# Calculated formation energy, volume per atom and c-axis lattice thermal conductivity at 300 K across crystals that contain silicon

Calculations with PET-MAD-S 1.6 in UPET supplied the formation energy, volume per atom and c-axis lattice thermal conductivity at 300 K shown here for 12 crystals that contain silicon. Unlike the other columns, the mean atomic mass comes directly from the formula, not from calculation.

```
crystal,structure,formation energy (eV/atom),volume per atom (Å³),c-axis lattice thermal conductivity at 300 K (W/(m K)),mean atomic mass (u)
Si2Sn,I4_1/amd,0.144,24.621,31.64,58
Si3Ge4Pb,R3m,0.136,23.757,3.92,73
Si5Sn,P3m1,0.108,22.361,22.27,43
Si3Ge4Sn,R3m,0.057,23.119,14.18,62
SiGe,wurtzite,0.026,21.406,135.65,50
SiGe,P-6m2,0.019,21.386,66.17,50
Si3Ge5,R3m,0.007,21.786,22.33,56
GeSiC2,P-4m2,0.005,11.126,198.93,31
Si2Ge,I4_1/amd,0.002,20.952,44.44,43
SiC,wurtzite,-0.332,10.371,412.96,20
AlSiP,R3m,-0.428,20.570,73.46,29
Si3Ge3N8,R-3m,-0.548,9.031,52.81,30
```

At 412.96 W/(m K), the c-axis lattice thermal conductivity at 300 K of SiC is the highest listed. Si3Ge4Pb sits at the other end with 3.92 W/(m K). Sorting by c-axis lattice thermal conductivity at 300 K shows a tendency: the higher the c-axis lattice thermal conductivity at 300 K, the smaller the volume per atom, with some departures.

SiGe (wurtzite) and Si3Ge3N8 run against this tendency: SiGe (wurtzite) has the higher c-axis lattice thermal conductivity at 300 K of the two (135.65 W/(m K) against 52.81 W/(m K)), yet its volume per atom is larger (21.406 Å³ against 9.031 Å³). Si2Sn is another exception: its c-axis lattice thermal conductivity at 300 K is higher than that of Si5Sn (31.64 W/(m K) vs. 22.27 W/(m K)), yet its volume per atom is larger (24.621 Å³ vs. 22.361 Å³).